# Band gaps across crystals that contain potassium

Below are band gaps of 19 crystals that contain potassium. None of the values is measured. They were computed in SIESTA 5.4.2 with PBEsol. Before these calculations, each structure was relaxed with PBE. Unlike the other columns, the mean atomic mass is taken from the formula.

| crystal | band gap (eV) | mean atomic mass (u) |
|---|---|---|
| K2BrCl (R-3m) | 4.47 | 48.4 |
| KLaHf2O6 (Imm2) | 3.87 | 63.1 |
| KSrVO4 (Pnma) | 3.76 | 34.5 |
| KLi2PS4 (I-42m) | 2.42 | 26.5 |
| K2MgGeO4 (F-43m) | 2.38 | 29.9 |
| K2TaNbO6 (R3m) | 2.12 | 44.8 |
| K2MgZrO4 (F-43m) | 1.96 | 32.2 |
| K6ZnSe4 (P6_3mc) | 1.75 | 56.0 |
| K2MgSnO4 (F-43m) | 1.73 | 35.7 |
| K2SnBr6 (P2_1/c) | 1.71 | 75.1 |
| K2CrAgF6 (Fm-3m) | 1.53 | 35.2 |
| K2SnBr6 (P4/mnc) | 1.45 | 75.1 |
| K2TaNbO6 (P4/mmm) | 1.40 | 44.8 |
| K2BaSi4 (Ima2) | 1.12 | 46.8 |
| K2MnAgF6 (Fm-3m) | 0.00 | 35.5 |
| KLaRu2O6 (P4/mmm) | 0.00 | 47.6 |
| KFe2As2 (I4/mmm) | 0.00 | 60.1 |
| KRuO4 (I4_1/a) | 0.00 | 34.0 |
| K2Sn2CS (P3m1) | 0.00 | 59.9 |

Knowing the band gap of a crystal here says little about its mean atomic mass. With PBEsol, calculated band gaps tend to fall below measured values.